We calculated the density of states near the Fermi level and mean nearest-neighbour distance for 9 films with (100) faces and collected the results in the table below. The method was r2SCAN, and the program was VASP 6.6.1.

```
crystal,crystal structure,film,DOS within 0.2 eV of the Fermi level (states/eV per atom),mean nearest-neighbour distance (Å)
In3AsP2(100),I4/mmm,5.9 Å,0.71,2.7131
GaNiIrBi(100),Pmn2_1,7.8 Å,0.51,2.4850
MgAlB4(100),Immm,7.6 Å,0.26,1.9159
Nb2Mo3(100),C2/m,6.5 Å,1.12,2.6229
PdPtSi(100),I-4m2,6.0 Å,0.20,2.4147
AlNi(100),C2/m,5.3 Å,0.67,2.4341
La2InNi2(100),P4/mbm,3.8 Å,0.66,2.5188
CrO2(100),P4_2/mnm,8.8 Å,0.33,1.8421
AlCu3(100),Pmmn,6.3 Å,0.40,2.5457
```

Looking down the mean nearest-neighbour distance column, we found the largest value for In3AsP2(100) (2.7131 Å) and the smallest for CrO2(100) (1.8421 Å). The density of states near the Fermi level and the mean nearest-neighbour distance tended to move together. Crystals whose density of states near the Fermi level was higher mostly had a mean nearest-neighbour distance that was larger. Not all crystals followed this. Compared with AlCu3(100), AlNi(100) had a higher density of states near the Fermi level, 0.67 states/eV per atom against 0.40 states/eV per atom, and still a smaller mean nearest-neighbour distance, 2.4341 Å against 2.5457 Å.